## Results for films with (0001) faces: surface energy, mean nearest-neighbour distance, work function and density of states near the Fermi level

For 8 films with (0001) faces, the surface energy, mean nearest-neighbour distance, work function and density of states near the Fermi level were calculated with LDA, using VASP. The values are collected below.

\begin{tabular}{lrrrrrr}
\hline
crystal & crystal structure & film & surface energy (J/m²) & mean nearest-neighbour distance (Å) & work function (eV) & DOS within 0.2 eV of the Fermi level (states/eV per atom) \\
\hline
Ge(0001) & hcp & 5.0 Å & 0.41 & 2.79 & 4.28 & 0.3 \\
Mg3Sn(0001) & P6\_3/mmc & 12.8 Å & 0.59 & 3.06 & 3.76 & 0.4 \\
Pb(0001) & hcp & 14.6 Å & 0.50 & 3.40 & 4.06 & 0.7 \\
Hf(0001) & P6/mmm & 10.1 Å & 1.96 & 2.82 & 3.47 & 0.8 \\
Ti3AgS3(0001) & P6\_3/mmc & 11.2 Å & 0.95 & 2.38 & 4.36 & 1.0 \\
Fe3Ge(0001) & P6\_3/mmc & 8.1 Å & 2.05 & 2.43 & 5.12 & 1.2 \\
Ti(0001) & hcp & 4.6 Å & 2.12 & 2.60 & 4.46 & 1.9 \\
Ni(0001) & hcp & 4.0 Å & 2.38 & 2.38 & 5.47 & 1.9 \\
\hline
\end{tabular}

In most cases a crystal whose surface energy is higher than another's also has a density of states near the Fermi level that is higher. Mg3Sn(0001) and Pb(0001) go the other way. Although the surface energy of Mg3Sn(0001) is higher (0.59 J/m² versus 0.50 J/m²), its density of states near the Fermi level of 0.4 states/eV per atom is lower than the 0.7 states/eV per atom found for Pb(0001).